The following data cover 12 crystals of space group Im-3m. Their density, mean nearest-neighbour distance and formation energy were calculated with LDA, using GPAW.

| crystal | density (g/cm³) | mean nearest-neighbour distance (Å) | formation energy (eV/atom) |
|---|---|---|---|
| NbAu7 | 18.03 | 2.802 | 0.167 |
| Nb3Au5 | 15.27 | 2.815 | 0.134 |
| Ta3Mo5 | 13.50 | 2.733 | -0.162 |
| Pt3Si7 | 8.39 | 2.456 | -0.237 |
| ScAl4Ni3 | 5.20 | 2.575 | -0.333 |
| Mg4AuRh3 | 8.52 | 2.672 | -0.519 |
| Ga7Pt3 | 10.84 | 2.551 | -0.561 |
| Al4Co3Os | 8.46 | 2.474 | -0.588 |
| Mg4Au3Rh | 10.26 | 2.749 | -0.609 |
| Al3Ru4Si | 8.43 | 2.541 | -0.674 |
| Al4Ni3Pt | 8.17 | 2.510 | -0.737 |
| Al4NiPt3 | 11.57 | 2.598 | -0.860 |

There is a general tendency for a larger mean nearest-neighbour distance to be accompanied by a higher density. Compare ScAl4Ni3 with Al4Co3Os: the mean nearest-neighbour distance is 2.575 Å for ScAl4Ni3 and 2.474 Å for Al4Co3Os, so larger for ScAl4Ni3, whereas the density of ScAl4Ni3, 5.20 g/cm³, is lower than that of Al4Co3Os, 8.46 g/cm³. The comparison of Mg4AuRh3 with Ga7Pt3 gives a further exception. The mean nearest-neighbour distance is 2.672 Å for Mg4AuRh3 and 2.551 Å for Ga7Pt3, so Mg4AuRh3 has the larger mean nearest-neighbour distance, yet its density of 8.52 g/cm³ is lower than the value of 10.84 g/cm³ for Ga7Pt3. The values of mean nearest-neighbour distance span the interval between Pt3Si7, with 2.456 Å, and Nb3Au5, with 2.815 Å.